The table lists the electron affinity, ionisation energy and minimum direct gap of 9 films with (111) faces, calculated with PBE in SIESTA.

| crystal | crystal structure | film | electron affinity (eV) | ionisation energy (eV) | minimum direct gap (eV) |
|---|---|---|---|---|---|
| C(111) | diamond | 4.1 Å, H-capped | 0.3 | 4.211 | 3.91 |
| Na2Li8O5(111) | – | 13 Å, Na at the surface | 0.4 | 0.966 | 0.61 |
| CaF2(111) | fluorite | 15.6 Å | 0.7 | 7.686 | 7.22 |
| Na2O(111) | antifluorite | 19.2 Å | 1.0 | 2.754 | 1.74 |
| PbF2(111) | fluorite | 10.4 Å | 2.4 | 6.608 | 4.25 |
| Mg2Sn(111) | antifluorite | 3.9 Å | 3.1 | 3.345 | 0.57 |
| Ge3H(111) | – | 10 Å, H-capped, H at the surface | 3.6 | 4.255 | 0.69 |
| Si(111) | diamond | 18.9 Å, H-capped | 3.8 | 4.689 | 1.57 |
| CdF2(111) | fluorite | 12.7 Å | 5.0 | 8.024 | 3.37 |

At the top of the range of ionisation energy is CdF2(111) with 8.024 eV. At the bottom is Na2Li8O5(111) with 0.966 eV. In most cases, a crystal with a larger minimum direct gap also has a higher ionisation energy. Against this tendency, C(111) has a larger minimum direct gap than Si(111) (3.91 eV against 1.57 eV) and still a lower ionisation energy (4.211 eV against 4.689 eV).